**Change in volume per atom and density of states near the Fermi level of silver-doped crystals**

With PBE in GPAW, the change in volume per atom and density of states near the Fermi level were calculated for 15 silver-doped crystals. The table collects the results.

| crystal | crystal structure | defect | change in volume (%) | DOS within 0.4 eV of the Fermi level (states/eV per atom) |
|---|---|---|---|---|
| HfTiSi2 | Pmc2_1 | Ag-doped, cell of 32 atoms | 1.0 | 0.418 |
| CoSi2 | fluorite | Ag-doped, cell of 24 atoms | 3.9 | 0.302 |
| CoNiSi4 | P4/mmm | Ag-doped, cell of 24 atoms | 4.2 | 0.201 |
| CuAsS | Pnma | Ag-doped, cell of 24 atoms | 2.3 | 0.111 |
| LiGa4Ru | P4/mmm | Ag-doped, cell of 24 atoms | 2.3 | 0.375 |
| MgAl2Ir | Heusler | Ag-doped, cell of 32 atoms | 0.1 | 0.271 |
| LuInAu2 | Heusler | Ag-doped, cell of 32 atoms | -0.5 | 0.400 |
| ZnAl4Cu | I422 | Ag-doped, cell of 24 atoms | 2.4 | 0.272 |
| AlCu | P4/mmm | Ag-doped, cell of 32 atoms | -0.3 | 0.262 |
| Al4CuIr | I422 | Ag-doped, cell of 24 atoms | 2.0 | 0.428 |
| CuAu | P4/mmm | Ag-doped, cell of 32 atoms | 1.3 | 0.303 |
| Li3Au | Fm-3m | Ag-doped, cell of 32 atoms | 0.8 | 0.341 |
| LiGa2Ru | Heusler | Ag-doped, cell of 32 atoms | 1.1 | 0.404 |
| CuTe2 | Pa-3 | Ag-doped, cell of 24 atoms | 2.2 | 0.612 |
| Fe | bcc | Ag-doped, cell of 32 atoms | 2.7 | 0.967 |

Of all entries, Ag-doped Fe has the highest density of states near the Fermi level (0.967 states/eV per atom) and Ag-doped CuAsS the lowest (0.111 states/eV per atom). As far as this table goes, change in volume per atom does not follow density of states near the Fermi level in any clear way. With density of states near the Fermi level values of 0.302 states/eV per atom and 0.303 states/eV per atom, Ag-doped CoSi2 and Ag-doped CuAu are almost alike in this respect. Their change in volume per atom, however, differs clearly, at 3.9 % and 1.3 %.